### Volume per atom and formation energy of crystals of the Cu3Au type that contain lead

This table lists 8 crystals of the Cu3Au type that contain lead with their volume per atom and formation energy. All values were calculated with PBEsol in VASP.

| crystal | volume per atom (Å³) | formation energy (eV/atom) |
|---|---|---|
| Al3Pb | 20.682 | 0.2731 |
| CaPb3 | 28.811 | -0.3611 |
| MgPb3 | 27.937 | -0.0325 |
| SrPb3 | 30.138 | -0.3908 |
| La3Pb | 31.006 | -0.4248 |
| EuPb3 | 28.515 | -0.4549 |
| Sn3Pb | 27.375 | -0.0004 |
| BaPb3 | 31.641 | -0.4150 |

Of all entries, BaPb3 has the largest volume per atom (31.641 Å³) and Al3Pb the smallest (20.682 Å³). As a tendency, volume per atom drops as formation energy grows. Entries with a higher formation energy generally show a smaller volume per atom. For SrPb3 and EuPb3 the tendency is reversed: formation energy -0.3908 eV/atom against -0.4549 eV/atom, volume per atom 30.138 Å³ against 28.515 Å³, so SrPb3 has the higher formation energy but the larger volume per atom.